Volume per atom and band gap for a set of crystals that contain aluminium

For 14 crystals that contain aluminium, the volume per atom and band gap below were computed with PBE+D3(BJ) using CP2K 2026.2. The mean atomic mass follows directly from the formula.

```
crystal,structure,mean atomic mass (u),volume per atom (Å³),band gap (eV)
AlGaO3,R3c,28.94,9.261,3.65
Al2GaN3,Imm2,27.62,10.819,3.27
ZnAlInO4,R3m,38.74,11.438,1.79
AlGa3P4,Pmm2,45.01,20.297,1.64
AlGaIn2P4,R3m,56.28,23.010,0.83
Al4Sb3P,Pmm2,63.02,26.749,0.62
AlIn2As3,I-4m2,80.23,26.691,0.25
Al2GaIn2As5,R3m,72.79,25.135,0.16
AlGa2InSb4,Cm,96.04,30.710,0.00
LiAlAg2,Heusler,62.42,15.005,0.00
AlGa6As4N3,R3m,56.22,17.875,0.00
AlInBi2,P-4m2,139.94,35.477,0.00
AlIn2SbP2,P3m1,73.39,26.653,0.00
AlIn2SbAs2,P3m1,88.04,28.720,0.00
```

The 8 crystals that contain indium average 0.38 eV in band gap, the others 1.53 eV. In most pairs of crystals, the one with the larger band gap has the lower mean atomic mass. AlIn2As3 goes against this: its band gap is larger than that of AlGa6As4N3 (0.25 eV against 0.00 eV), yet its mean atomic mass is higher (80.23 u against 56.22 u).